## Overview of band gap, mean nearest-neighbour distance and density for crystals of space group P-1

Here we collect 10 crystals of space group P-1 and their band gap, mean nearest-neighbour distance and density. Every value was calculated with r2SCAN+rVV10, using the unnamed plane-wave code.

```
crystal,band gap (eV),mean nearest-neighbour distance (Å),density (g/cm³)
At2H2SeC6S2,0.00,1.51,4.46
SiH22C16Br6N2F2,2.78,1.30,2.28
ZrHf3O8,5.00,2.06,9.46
H5C5SN3,2.09,1.18,1.60
MnSb2F12,2.51,1.91,4.40
Te6H2C7,0.33,1.58,4.54
VMnSn2Se8,0.00,2.56,5.74
H5SeC9ClO,1.28,1.28,2.13
PTeH2C8F3,1.23,1.36,2.64
Ba2LaRuO6,0.96,2.15,6.53
```

In terms of mean nearest-neighbour distance, H5C5SN3 sits at the low end with 1.18 Å and VMnSn2Se8 at the high end with 2.56 Å. On the whole, the density and the mean nearest-neighbour distance go up together: a higher density tends to come with a larger mean nearest-neighbour distance. ZrHf3O8 and VMnSn2Se8 do not follow this. The density of ZrHf3O8 is higher (9.46 g/cm³ versus 5.74 g/cm³), but its mean nearest-neighbour distance of 2.06 Å is smaller than the 2.56 Å of VMnSn2Se8. Calculations like these don't tell us whether all of these crystals can actually be made, and some of them exist only on paper.